# Calculated net spin moment per atom, basal-plane product of resistivity and mean free path and Drude plasma energy for crystals of three elements

The following 11 crystals of three elements were calculated with PBEsol. The program was VASP. The table shows their net spin moment per atom, basal-plane product of resistivity and mean free path and Drude plasma energy. The mean atomic mass in the table was not computed. It is fixed by the chemical formula.

| crystal | mean atomic mass (u) | net moment per atom (μB) | basal-plane product of resistivity and mean free path (×10⁻¹⁶ Ω m²) | Drude plasma energy (eV) |
|---|---|---|---|---|
| Co2PtSi3 (P4/mmm) | 66 | 0.14 | 8.46 | 4.9 |
| InCoAu2 (P3m1) | 142 | 0.38 | 13.20 | 5.1 |
| NiCu2Ru (I4/mmm) | 72 | 0.45 | 10.47 | 3.4 |
| Ni2PdPt (I-4m2) | 105 | 0.53 | 5.86 | 5.5 |
| CoNi2Ru (P3m1) | 69 | 0.55 | 5.36 | 5.5 |
| CoNiCu (I4mm) | 60 | 0.72 | 6.27 | 6.1 |
| FeNiPt2 (P-6m2) | 126 | 1.03 | 5.44 | 5.8 |
| Co2NiRh (P3m1) | 70 | 1.15 | 5.83 | 5.8 |
| FeNiPt (P3m1) | 103 | 1.24 | 5.61 | 6.5 |
| FeCo2Pt (P-6m2) | 92 | 1.54 | 7.04 | 5.3 |
| Fe2CoPt (I4/mmm) | 91 | 1.79 | 5.83 | 5.9 |

Crystals with a larger basal-plane product of resistivity and mean free path tend to have a lower Drude plasma energy. The rule is not strict. Not every pair follows this. CoNiCu has a basal-plane product of resistivity and mean free path of 6.27 ×10⁻¹⁶ Ω m², and CoNi2Ru one of 5.36 ×10⁻¹⁶ Ω m². The Drude plasma energy of CoNiCu is higher, however, at 6.1 eV compared with 5.5 eV. Among these crystals, the basal-plane product of resistivity and mean free path of InCoAu2 is largest, namely 13.20 ×10⁻¹⁶ Ω m². That of CoNi2Ru is smallest, namely 5.36 ×10⁻¹⁶ Ω m². On average, the basal-plane product of resistivity and mean free path is 6.41 ×10⁻¹⁶ Ω m² for the 7 crystals that contain nickel, and 8.63 ×10⁻¹⁶ Ω m² for the rest.